The table below lists the defect formation energy, outward shift of the neighbours and maximum shift of a host atom of 10 point defects in crystals that contain selenium, calculated with SevenNet-0 in SevenNet.

<table>
<tr><th>crystal</th><th>crystal structure</th><th>defect</th><th>defect formation energy (eV)</th><th>mean outward shift of neighbours (Å)</th><th>max. shift of a host atom (Å)</th></tr>
<tr><td>MgHgTeSe</td><td>P3m1</td><td>Se vacancy, cell of 35 atoms</td><td>1.732</td><td>−0.174</td><td>1.7</td></tr>
<tr><td>ZnSe</td><td>I-4m2</td><td>Zn vacancy, −1% biaxial strain in the (001) plane, cell of 31 atoms</td><td>0.868</td><td>−0.159</td><td>0.2</td></tr>
<tr><td>Zn2TeSe</td><td>P3m1</td><td>Zn vacancy (next to 1 Se and 3 Te), cell of 35 atoms</td><td>1.543</td><td>−0.235</td><td>0.3</td></tr>
<tr><td>Zn2SeS</td><td>P-4m2</td><td>Zn-on-S antisite, cell of 32 atoms</td><td>3.245</td><td>0.101</td><td>0.1</td></tr>
<tr><td>Ga8Se5S3</td><td>–</td><td>Ga vacancy (site 1 of 8), sheet, cell of 31 atoms</td><td>1.966</td><td>−0.308</td><td>1.3</td></tr>
<tr><td>Bi2Sb2Te5Se</td><td>Cm</td><td>Sb vacancy (site 2 of 2), cell of 29 atoms</td><td>0.809</td><td>0.136</td><td>0.3</td></tr>
<tr><td>GaSe</td><td>–</td><td>Se vacancy, sheet, cell of 63 atoms</td><td>0.804</td><td>−0.201</td><td>0.2</td></tr>
<tr><td>Pb3SeS2</td><td>I4/mmm</td><td>Pb vacancy (next to 2 S and 4 Se), cell of 29 atoms</td><td>1.365</td><td>0.063</td><td>0.2</td></tr>
<tr><td>LiBiSe2</td><td>R-3m</td><td>Se-on-Bi antisite, cell of 28 atoms</td><td>1.785</td><td>−0.173</td><td>0.2</td></tr>
<tr><td>Mg2HgTe2Se</td><td>I-4m2</td><td>Mg vacancy, +2.4% biaxial strain in the (001) plane, cell of 29 atoms</td><td>2.710</td><td>−0.068</td><td>0.3</td></tr>
</table>

Within this table there is no discernible connection between the defect formation energy and the maximum shift of a host atom. The 3 crystals that contain sulfur have a mean defect formation energy of 2.192 eV, while the remaining ones average 1.464 eV. Of the crystals in the table, the Zn-on-S antisite in Zn2SeS has the highest defect formation energy, at 3.245 eV, and the Se vacancy in GaSe has the lowest, at 0.804 eV.

These are neutral defects, and each energy refers to exchanging atoms with the pure elements.